**Films with (11-20) faces that contain phosphorus and their ionisation energy, electron affinity and minimum direct gap**

I ran LDA calculations in CP2K for 9 films with (11-20) faces that contain phosphorus. The table gives their ionisation energy, electron affinity and minimum direct gap. Before these calculations, the structures were relaxed with PBE.

| crystal | crystal structure | film | ionisation energy (eV) | electron affinity (eV) | minimum direct gap (eV) |
|---|---|---|---|---|---|
| Ga5As3P2(11-20) | R3m | 4.0 Å | 5.48 | 3.853 | 1.8 |
| Al2AsP(11-20) | P3m1 | 11.9 Å | 5.59 | 4.020 | 1.7 |
| In5Sb2As2P(11-20) | R3m | 4.5 Å | 5.20 | 3.924 | 1.5 |
| Al5AsP4(11-20) | R3m | 7.8 Å | 5.77 | 4.485 | 1.4 |
| AlGaPN(11-20) | P3m1 | 7.0 Å | 5.42 | 4.020 | 1.4 |
| Al2In3As2P3(11-20) | R3m | 8.3 Å | 5.42 | 4.132 | 1.3 |
| In3AsP2(11-20) | P3m1 | 6.4 Å | 5.28 | 4.700 | 0.8 |
| K2Pb2SbP(11-20) | P3m1 | 6.7 Å | 3.66 | 3.151 | 0.5 |
| K4ZnP2(11-20) | R-3m | 8.5 Å | 2.99 | 2.806 | 0.2 |

- Crystals with a higher ionisation energy mostly have a larger minimum direct gap as well. It is a tendency, not a strict rule.
- Al2In3As2P3(11-20) is one case that doesn't fit. Its ionisation energy of 5.42 eV is higher than the 5.20 eV of In5Sb2As2P(11-20). Its minimum direct gap of 1.3 eV is smaller than the 1.5 eV of In5Sb2As2P(11-20).
- The minimum direct gap of Ga5As3P2(11-20) is the largest here, 1.8 eV. The minimum direct gap of K4ZnP2(11-20) is the smallest, 0.2 eV.
- With 5.20 eV and 5.28 eV, In5Sb2As2P(11-20) and In3AsP2(11-20) are close in ionisation energy. In minimum direct gap they are not, at 1.5 eV against 0.8 eV.